### Calculated density of states near the Fermi level, density and mean nearest-neighbour distance for crystals of two elements

The table below lists density of states near the Fermi level, density and mean nearest-neighbour distance for 9 crystals of two elements. All values are calculated, using WC in Quantum ESPRESSO.

```
crystal   structure  DOS within 0.2 eV of the Fermi level (states/eV per atom)  density (g/cm³)  mean nearest-neighbour distance (Å)
NaIn2        P6/mmm                                                        0.4              5.4                                 3.09
Al3Ag    Cu3Au type                                                        0.3              4.8                                 2.86
InAs      rock salt                                                        0.6              7.0                                 2.83
PtMo        WC type                                                        0.8             16.0                                 2.76
YS        rock salt                                                        0.4              4.9                                 2.74
FePt3    Cu3Au type                                                        1.1             18.4                                 2.73
TiZn3    Cu3Au type                                                        0.8              7.1                                 2.72
TiAs      rock salt                                                        0.7              6.1                                 2.56
RuO2         rutile                                                        0.6              7.1                                 1.94
```

Density of states near the Fermi level and density tend to go together. Where the density of states near the Fermi level is higher, the density is usually higher too. The trend breaks for TiAs and RuO2. Their densities of states near the Fermi level are 0.7 states/eV per atom and 0.6 states/eV per atom, their densities 6.1 g/cm³ and 7.1 g/cm³. So TiAs has the higher density of states near the Fermi level but a lower density. The density ranges from 4.8 g/cm³ for Al3Ag to 18.4 g/cm³ for FePt3.